### Mean nearest-neighbour distance and surface energy of films that contain indium

Calculated mean nearest-neighbour distance and surface energy are tabulated for 17 films that contain indium. Calculations were done with SevenNet-l3i5 in SevenNet 0.13.0.

\begin{tabular}{lrrrr}
\hline
crystal & crystal structure & film & mean nearest-neighbour distance (Å) & surface energy (J/m²) \\
\hline
MgAlInO4(11-20) & R3m & 6.6 Å & 1.92 & 1.1 \\
YGaIn2N4(010) & Cm & 3.6 Å & 1.98 & 0.9 \\
GaInO3(0001) & R-3 & 9.5 Å & 2.01 & 1.0 \\
LiInO2(110) & I4\_1/amd & 9.2 Å & 2.02 & 1.3 \\
Sc2Al2InN5(100) & C2/m & 13.2 Å & 2.05 & 2.1 \\
ScInO3(0001) & R-3 & 9.6 Å & 2.08 & 1.0 \\
InBiO3(100) & Pnma & 6.1 Å & 2.14 & 0.6 \\
In4P3N(11-20) & R3m & 6.1 Å & 2.39 & 0.5 \\
Al3In2As3P2(11-20) & R3m & 8.2 Å & 2.45 & 0.6 \\
AlGaInAs3(11-20) & P3m1 & 6.2 Å & 2.50 & 0.5 \\
InNi2Bi(100) & Pmn2\_1 & 4.0 Å & 2.55 & 0.4 \\
In4SeS5(100) & C2 & 19.5 Å & 2.57 & 0.3 \\
GaIn2SbAs2(11-20) & P3m1 & 6.6 Å & 2.59 & 0.4 \\
In5As4P(100) & I-4m2 & 4.3 Å & 2.62 & 0.4 \\
TaInSe2(11-20) & P-6m2 & 5.1 Å & 2.69 & 0.7 \\
InAs(10-10) & wurtzite & 3.7 Å & 2.70 & 0.4 \\
LaInCu2(110) & Heusler & 9.6 Å & 2.77 & 0.7 \\
\hline
\end{tabular}

Where the mean nearest-neighbour distance is larger, the surface energy is usually lower. Compare LaInCu2(110) (mean nearest-neighbour distance 2.77 Å, surface energy 0.7 J/m²) with InNi2Bi(100) (mean nearest-neighbour distance 2.55 Å, surface energy 0.4 J/m²). LaInCu2(110) has the larger mean nearest-neighbour distance, yet the higher surface energy. The mean nearest-neighbour distance ranges from 1.92 Å for MgAlInO4(11-20) to 2.77 Å for LaInCu2(110). Similar mean nearest-neighbour distance does not imply similar surface energy, as shown by Sc2Al2InN5(100) (2.05 Å, 2.1 J/m²) and ScInO3(0001) (2.08 Å, 1.0 J/m²).